For 17 films that contain germanium, the mean nearest-neighbour distance and surface energy were obtained from PET-MAD-S 1.6 calculations carried out in UPET, and the results are compiled below.

| crystal | crystal structure | film | mean nearest-neighbour distance (Å) | surface energy (J/m²) |
|---|---|---|---|---|
| Si2GeN4(010) | P2_1/m | 6.0 Å | 1.68 | 2.64 |
| WSiGe(100) | P4/nmm | 11.4 Å | 2.57 | 2.39 |
| Ta3Si5Ge(001) | C2 | 13.2 Å | 2.57 | 2.30 |
| MoSiGe(100) | I4mm | 4.9 Å | 2.52 | 2.29 |
| W2MoSi5Ge(010) | Cm | 4.6 Å | 2.53 | 2.13 |
| TaGe2(0001) | P6_222 | 11.2 Å | 2.63 | 1.68 |
| NiGe(001) | Pnma | 11.5 Å | 2.33 | 1.51 |
| MgGeO3(001) | C2/c | 10.3 Å | 1.79 | 1.40 |
| Ti2SiGe(110) | P2/m | 4.5 Å | 2.60 | 1.34 |
| GeSnO4(010) | P2_1/c | 9.4 Å | 1.88 | 1.23 |
| ZrTiSi2Ge2(100) | C2 | 4.4 Å | 2.54 | 1.22 |
| PdGe(010) | Pnma | 7.0 Å | 2.47 | 1.18 |
| LaScGe(100) | I4/mmm | 4.3 Å | 2.83 | 1.07 |
| TaGe2Sb(11-20) | R3m | 5.5 Å | 2.62 | 0.91 |
| Si2GeC(110) | Pmc2_1 | 15.1 Å | 2.00 | 0.88 |
| Pt2SiGe(100) | Pmma | 7.5 Å | 2.46 | 0.64 |
| SiGe2C(11-20) | P3m1 | 8.7 Å | 2.09 | 0.58 |

The surface energy and the mean nearest-neighbour distance of the listed crystals do not appear to be correlated in any clear way. Although the surface energies of GeSnO4(010) and ZrTiSi2Ge2(100) are almost equal, at 1.23 J/m² and 1.22 J/m², their mean nearest-neighbour distances differ markedly, at 1.88 Å and 2.54 Å.